### Table of minimum optical phonon frequency, Debye temperature and maximum zone-centre phonon frequency without LO shift for crystals with the Heusler structure

The workflow computed minimum optical phonon frequency, Debye temperature and maximum zone-centre phonon frequency without LO shift for 8 crystals with the Heusler structure. It used PBEsol as the method and the unnamed code as the program. The results are collected in the following table.

| crystal | min. optical phonon at Γ (cm⁻¹) | elastic Debye temperature (K) | max. phonon at Γ, no LO shift (cm⁻¹) |
|---|---|---|---|
| HfVMn2 | 226.59 | 376 | 248.6 |
| Ti2NbPt | 167.80 | 362 | 252.0 |
| Ti2AlRu | 140.89 | 315 | 348.7 |
| MgScCu2 | 99.36 | 373 | 278.5 |
| PaInRu2 | 98.05 | 181 | 162.8 |
| Ac2ZnPb | 79.45 | 134 | 89.5 |
| TmInFe2 | 68.79 | 251 | 189.8 |
| Ac2ZnHg | 64.74 | 159 | 89.6 |

Crystals with a higher Debye temperature mostly have a higher minimum optical phonon frequency as well. MgScCu2 and Ti2NbPt are an example of an exception. Although the Debye temperature of MgScCu2 is higher, at 373 K against 362 K, its minimum optical phonon frequency is lower, at 99.36 cm⁻¹ against 167.80 cm⁻¹.